Calculated band gaps for crystals of three elements

Below are 8 crystals of three elements. Their band gaps come from calculations with HSE06, run in VASP. A different method, PBE, was used to relax the structures first. Unlike the other columns, the mean atomic mass was not computed. It is simply read off from the formula.

| crystal | structure | band gap (eV) | mean atomic mass (u) |
|---|---|---|---|
| Li2CO3 | C2/c | 6.9 | 12.3 |
| Al6AsP5 | P31m | 2.6 | 32.6 |
| VInO4 | Cmmm | 2.0 | 38.3 |
| TaSbO5 | Pm | 2.6 | 54.7 |
| Mg4TeSe3 | R3m | 2.4 | 57.7 |
| LuHS | P4/nmm | 1.3 | 69.3 |
| MgCdSe2 | P3m1 | 2.3 | 73.7 |
| Ba3PbO | Pm-3m | 0.0 | 127.0 |

The band gap and the mean atomic mass tend to move in opposite directions. A crystal with a larger band gap usually has a lower mean atomic mass. Mg4TeSe3 and VInO4 go against this tendency. Mg4TeSe3 has the larger band gap of the two (2.4 eV and 2.0 eV), but its mean atomic mass of 57.7 u is higher than that of VInO4, which is 38.3 u. Li2CO3 has the largest band gap in the table, 6.9 eV. At the other end, Ba3PbO has the smallest band gap, 0.0 eV.